## Crystals that contain antimony, density, band gap and minimum optical phonon frequency

The 10 crystals that contain antimony in the table are listed with their density, band gap and minimum optical phonon frequency. These were obtained from calculations with r2SCAN in GPAW. Mean atomic masses are obtained from the formulas, independently of any calculation.

```
crystal,density (g/cm³),band gap (eV),min. optical phonon at Γ (cm⁻¹),mean atomic mass (u)
TlSbS2 (R-3m),6.3,0.29,-36.71,97.6
MgSiSb2 (P3m1),4.0,0.00,31.90,74.0
RbCdSb (P4/nmm),5.1,0.00,35.10,106.5
GaSb (wurtzite),5.5,0.46,42.51,95.7
AlInSbAs (P-4m2),4.9,0.49,45.94,84.6
AlSb (wurtzite),4.2,1.42,51.26,74.4
Al3SbAsP (P3m1),3.5,0.86,59.37,51.4
AlGa2SbAs2 (Imm2),4.9,0.90,66.77,73.0
RbLi2Sb (Heusler),3.6,1.56,90.90,55.3
CoSbS (P2_13),7.1,0.85,119.40,70.9
```

In the table, CoSbS has the highest minimum optical phonon frequency, at 119.40 cm⁻¹, and TlSbS2 has the lowest minimum optical phonon frequency, at −36.71 cm⁻¹. In most cases, a crystal whose band gap is larger also has a higher minimum optical phonon frequency. Compare AlSb with CoSbS: the band gap is 1.42 eV and 0.85 eV, so AlSb has the larger band gap. The minimum optical phonon frequency of AlSb (51.26 cm⁻¹) is nevertheless lower than that of CoSbS (119.40 cm⁻¹).

Convention: a minus sign on a phonon frequency marks it as imaginary. Any such value means that the structure, as given, is not stable.